### Crystals that contain indium: effective electron mass and minimum direct gap

This table collects 7 crystals that contain indium together with their effective electron mass and minimum direct gap. The values come from calculations with optB86b-vdW, run in VASP. Keep in mind that the structures were first relaxed with r2SCAN, and only then were the values calculated with another method. The mean atomic mass only depends on which atoms are in the formula, so it is not part of the calculated results.

```
crystal      structure  electron mass (mₑ)  minimum direct gap (eV)  mean atomic mass (u)
ScZnInO4           R3m                0.26                      1.8                 41.31
ScIn3O6             Cm                0.25                      2.0                 48.54
AlIn3N4             Pm                0.07                      0.4                 53.43
Al3In2As3P2        R3m                0.09                      0.9                 59.73
InAgS2           I-42d                0.08                      0.4                 71.70
AlIn2As2P         Imm2                0.05                      0.5                 72.91
In2TeS2         I4_1md                0.22                      1.6                 84.27
```

We can split the table into two groups: 3 crystals that contain aluminium, with a mean minimum direct gap of 0.6 eV, and the rest, with a mean of 1.4 eV. As a general tendency, the effective electron mass is larger where the minimum direct gap is larger. Here is one case that does not fit: the minimum direct gap is 0.5 eV for AlIn2As2P and 0.4 eV for InAgS2, while the effective electron mass is 0.05 mₑ for AlIn2As2P and 0.08 mₑ for InAgS2, so AlIn2As2P has the smaller effective electron mass of the two.